For this screening we calculated the minimum direct gaps of 8 crystals of three elements using LDA as implemented in GPAW, and the results are collected in the table. All calculations start from structures relaxed earlier with PBEsol. The mean atomic mass listed for each crystal is fixed by its formula and is not an outcome of the calculations.

| crystal | minimum direct gap (eV) | mean atomic mass (u) |
|---|---|---|
| Mg2ZnS3 (P-3m1) | 2.0 | 35.0 |
| MgCrO4 (I4_1/amd) | 1.9 | 23.4 |
| SnSb2O6 (P-31m) | 1.4 | 50.9 |
| NaFeO2 (P4_12_12) | 1.2 | 27.7 |
| Zn2SnO4 (I-42d) | 0.9 | 44.8 |
| GaSb2N3 (Cm) | 0.9 | 59.2 |
| CuSbS2 (Pnma) | 0.8 | 62.4 |
| HfTiS4 (P-4m2) | 0.3 | 59.1 |

Mg2ZnS3 stands out with the largest minimum direct gap in the table (2.0 eV), and HfTiS4 has the smallest minimum direct gap (0.3 eV). On the whole, the mean atomic mass and the minimum direct gap run against each other: where the mean atomic mass is higher, the minimum direct gap tends to be smaller. An exception to this trend shows up with Mg2ZnS3 and MgCrO4. Although Mg2ZnS3 has the higher mean atomic mass of the two (35.0 u against 23.4 u), its minimum direct gap is larger, at 2.0 eV against 1.9 eV.